**Crystals of space group P3m1 and their computed density, basal-plane Drude plasma energy and basal-plane product of resistivity and mean free path**

The table below lists 6 crystals of space group P3m1 together with their density, basal-plane Drude plasma energy and basal-plane product of resistivity and mean free path, all of which were calculated with PBE in VASP.

```
crystal  density (g/cm³)  basal-plane Drude plasma energy (eV)  basal-plane product of resistivity and mean free path (×10⁻¹⁶ Ω m²)
Ga3AsN2            5.643                                 3.062                                                                 35.9
VMoC               7.473                                 4.745                                                                 10.7
NiCuSn3            7.648                                 6.803                                                                  9.7
Ag2AuSb           10.899                                 8.281                                                                  9.0
NiPtSi            11.350                                 5.284                                                                 11.9
Fe2NiPt           11.709                                 6.449                                                                  6.2
```

- The two ends of the table in density are Fe2NiPt, with 11.709 g/cm³, and Ga3AsN2, with 5.643 g/cm³, the former having the highest density and the latter the lowest density.
- If we order the crystals by density, we see that those with a higher density mostly have a smaller basal-plane product of resistivity and mean free path, though not in every case.
- Compare NiPtSi with NiCuSn3: NiPtSi has the higher density, 11.350 g/cm³ against 7.648 g/cm³, while its basal-plane product of resistivity and mean free path of 11.9 ×10⁻¹⁶ Ω m² is larger than the 9.7 ×10⁻¹⁶ Ω m² of NiCuSn3.